Computed density and volume per atom for a set of crystals that contain antimony

I calculated the density and volume per atom of 11 crystals that contain antimony with PBE, using SIESTA, and the values are collected below. The mean atomic mass requires no calculation beyond the formula itself.

| crystal | density (g/cm³) | mean atomic mass (u) | volume per atom (Å³) |
|---|---|---|---|
| Cu5HgSbO6 (P-31c) | 7.30 | 56.62 | 12.9 |
| In5SbP4 (Imm2) | 4.75 | 81.98 | 28.7 |
| TiAl2GaSb4 (P-4m2) | 4.40 | 82.32 | 31.1 |
| MgAgSb (P4/nmm) | 6.07 | 84.64 | 23.2 |
| AlIn2Sb2P (I-4m2) | 4.71 | 88.52 | 31.2 |
| MnPdSb (half-Heusler) | 7.71 | 94.37 | 20.3 |
| Al2GaIn2Sb5 (C2) | 4.86 | 96.21 | 32.8 |
| AlIn2Sb3 (I-4m2) | 4.97 | 103.65 | 34.7 |
| La2ZnNiSb4 (P-4m2) | 7.26 | 111.12 | 25.4 |
| Ni2BiSb (P-6m2) | 9.83 | 112.03 | 18.9 |
| PtBiSb (R3) | 11.42 | 175.27 | 25.5 |

As a tendency, the crystals whose volume per atom is larger have a lower density. Compared with TiAl2GaSb4, AlIn2Sb3 has a larger volume per atom (34.7 Å³ against 31.1 Å³) and still a density that is higher (4.97 g/cm³ against 4.40 g/cm³). Although each atom of AlIn2Sb3 takes up more room than in TiAl2GaSb4, AlIn2Sb3 has the higher density. This is because its mean atomic mass is larger (103.65 u against 82.32 u). Split by whether they contain aluminium, the crystals give mean densities of 4.74 g/cm³ (the 4 that do) and 7.76 g/cm³ (the rest).